## Computed band gap, ionisation energy and electron affinity for sheets that contain zinc

I calculated the band gap, ionisation energy and electron affinity of 9 sheets that contain zinc with r2SCAN, running VASP 6.6.1, and set out the values in the table below.

| crystal | band gap (eV) | ionisation energy (eV) | electron affinity (eV) |
|---|---|---|---|
| CaMg4ZnCl12 | 5.585 | 8.451 | 2.87 |
| ZnPbCl6 | 2.121 | 8.354 | 6.23 |
| ZnCl2 | 5.360 | 8.186 | 2.83 |
| ZnMoTeO6 | 3.378 | 8.137 | 4.76 |
| Zn3CdBr8 | 4.070 | 7.421 | 3.35 |
| ZnGeBr6 | 1.893 | 7.278 | 5.39 |
| Zn3CoBr8 | 1.697 | 6.971 | 5.27 |
| ZnCoBr4 | 1.553 | 6.832 | 5.28 |
| ZnCo3Br8 | 1.526 | 6.772 | 5.25 |

On the whole, crystals with a larger band gap also have a higher ionisation energy, although the rule is not without exceptions. Consider Zn3CdBr8 and ZnPbCl6. The band gap is 4.070 eV for Zn3CdBr8 and 2.121 eV for ZnPbCl6, so Zn3CdBr8 has the larger band gap. Its ionisation energy, however, is lower: 7.421 eV, as against 8.354 eV.